# Summary of effective electron mass and mean nearest-neighbour distance for sheets that contain indium

The following table summarises effective electron mass and mean nearest-neighbour distance for 11 sheets that contain indium. The values were computed in VASP at the r2SCAN level.

```
crystal      electron mass (mₑ)  mean nearest-neighbour distance (Å)
InI3                      1.307                               2.9386
GaIn3Te4                  0.197                               2.7362
InSiTe3                   0.347                               2.5743
InCl3                     0.844                               2.5367
InSiS3                    0.289                               2.2439
In3BiTe3Se3               0.517                               2.7786
In2Si2TeS5                0.599                               2.2777
InF                       0.459                               2.3036
InBr3                     0.698                               2.6991
BaIn2Te4                  0.326                               3.0767
In4Se3S                   0.213                               2.6061
```

A clear connection between the mean nearest-neighbour distance and the effective electron mass is not apparent in these data. Values of the effective electron mass range from 0.197 mₑ for GaIn3Te4 to 1.307 mₑ for InI3.